Table of minimum direct gaps for crystals that contain indium

Below are 10 crystals that contain indium with their minimum direct gaps. The values come from SCAN calculations run in VASP. Before these calculations, the structures had been relaxed with PBE. The mean atomic mass is given for reference. It is derived from the formula, not computed.

```
crystal             mean atomic mass (u)  minimum direct gap (eV)
ScAl2InO6 (R3)                      31.0                    3.981
Al5Ga2InN8 (P-42m)                  31.3                    2.813
YSc6InN8 (C2/m)                     36.6                    0.814
AlInO3 (R-3)                        38.0                    3.161
ScInO3 (R3c)                        41.6                    3.160
ScIn3O6 (R3)                        48.5                    2.614
YAlIn2N4 (Cm)                       50.2                    1.141
AlGa3In4N8 (Pm)                     50.5                    0.798
GaInP2 (R3m)                        61.6                    0.806
GaIn3As2P2 (Cm)                     78.2                    0.180
```

At one end of the minimum direct gap column stands ScAl2InO6 with 3.981 eV. At the other end stands GaIn3As2P2 with 0.180 eV. As a rule here, the mean atomic mass is lower in crystals whose minimum direct gap is larger. Not every crystal fits. AlInO3 has the larger minimum direct gap (3.161 eV, against 2.813 eV for Al5Ga2InN8) but the higher mean atomic mass (38.0 u, against 31.3 u). The tendency also fails for ScInO3 and YSc6InN8. With 3.160 eV against 0.814 eV, ScInO3 has the larger minimum direct gap, but its mean atomic mass is higher: 41.6 u compared with 36.6 u for YSc6InN8. Splitting the table helps here. The 4 crystals that contain oxygen have a mean minimum direct gap of 3.229 eV, the others one of 1.092 eV. The minimum direct gap of YSc6InN8 is 0.814 eV, close to the 0.806 eV of GaInP2. The mean atomic mass, however, is 36.6 u for YSc6InN8 and 61.6 u for GaInP2.